### Table of distance to the site's neighbours and change in volume per atom for point defects in crystals that contain cadmium

This entry covers 12 point defects in crystals that contain cadmium. Their distance to the site's neighbours and change in volume per atom come from PBEsol calculations run in GPAW.

| crystal | crystal structure | defect | mean distance to neighbours (Å) | change in volume (%) |
|---|---|---|---|---|
| CdO | rock salt | 25% Cr | 2.308 | -4.482 |
| Sc2CdS4 | spinel | Cu-doped, cell of 28 atoms | 2.323 | -2.704 |
| ZnCd3Se4 | P3m1 | 8.33% Al | 2.443 | -0.189 |
| CdTe | zinc blende | S-doped, cell of 32 atoms | 2.562 | -1.905 |
| ZnCdTe2 | R3m | 14.3% Al | 2.652 | 0.079 |
| CdPb3Se4 | R-3m | Al-doped, cell of 32 atoms | 2.657 | -1.808 |
| MgCd2Hg3Te6 | P3m1 | 16.7% Au | 2.722 | -1.552 |
| Cd3Se2S | P3m1 | 8.33% Sb | 2.726 | 0.946 |
| Cd5HgTe3S3 | P3m1 | Sb-doped, cell of 36 atoms | 2.731 | -0.217 |
| CdPbSeS | R3m | In-doped, cell of 28 atoms | 2.894 | -1.085 |
| CdPbSe2 | R-3m | Bi-doped, cell of 28 atoms | 2.963 | -0.095 |
| Li6Tl5Cd | P3m1 | 16.7% Al | 2.979 | 0.952 |

The change in volume per atom ranges from -4.482 % for CdO with 25% Cr up to 0.952 % for Li6Tl5Cd with 16.7% Al. A larger distance to the site's neighbours tends to come with a larger change in volume per atom in this table.

In-doped CdPbSeS and ZnCdTe2 with 14.3% Al go against this: In-doped CdPbSeS has a distance to the site's neighbours of 2.894 Å and ZnCdTe2 with 14.3% Al one of 2.652 Å, but the change in volume per atom is -1.085 % for In-doped CdPbSeS and 0.079 % for ZnCdTe2 with 14.3% Al, so that of In-doped CdPbSeS is smaller. Al-doped CdPb3Se4 and ZnCd3Se4 with 8.33% Al are a further exception. Al-doped CdPb3Se4 has the larger distance to the site's neighbours (2.657 Å against 2.443 Å), yet its change in volume per atom is smaller (-1.808 % against -0.189 %). MgCd2Hg3Te6 with 16.7% Au and Cd3Se2S with 8.33% Sb have nearly the same distance to the site's neighbours (2.722 Å and 2.726 Å) but clearly different changes in volume per atom (-1.552 % and 0.946 %).